## Calculated values of effective electron mass and minimum direct gap across crystals of four elements

What follows is a table of effective electron mass and minimum direct gap for 9 crystals of four elements, computed with SIESTA 5.4.2 at the optB88-vdW level. The geometries come from an earlier relaxation with PBE and were kept as they were for the present calculations.

```
crystal    structure  electron mass (mₑ)  minimum direct gap (eV)
Zn2SiSnO6         R3                0.24                      2.3
YScGa2N4         R3m                0.31                      1.1
KPb2IO6        Fm-3m                0.40                      2.2
Sc2AlGaO6         Cm                0.56                      2.8
Ba2ZrTiO6     P4/mmm                0.63                      2.3
HfSiN2O           Cc                0.81                      3.7
BaSrTi2O6        R3m                1.16                      2.4
MgHgW2O8          P2                1.70                      2.7
ZrSiN2O           Cc                2.27                      3.2
```

The minimum direct gap ranges from 1.1 eV for YScGa2N4 up to 3.7 eV for HfSiN2O. Across the table, crystals with a larger effective electron mass tend to have a larger minimum direct gap as well, although the trend is not strict. Set against Sc2AlGaO6, BaSrTi2O6 breaks the pattern: with 1.16 mₑ its effective electron mass is larger than the 0.56 mₑ of Sc2AlGaO6, but with 2.4 eV its minimum direct gap is smaller than the 2.8 eV of Sc2AlGaO6. For the 3 crystals that contain silicon, the mean minimum direct gap comes to 3.1 eV, against 2.2 eV for the other entries.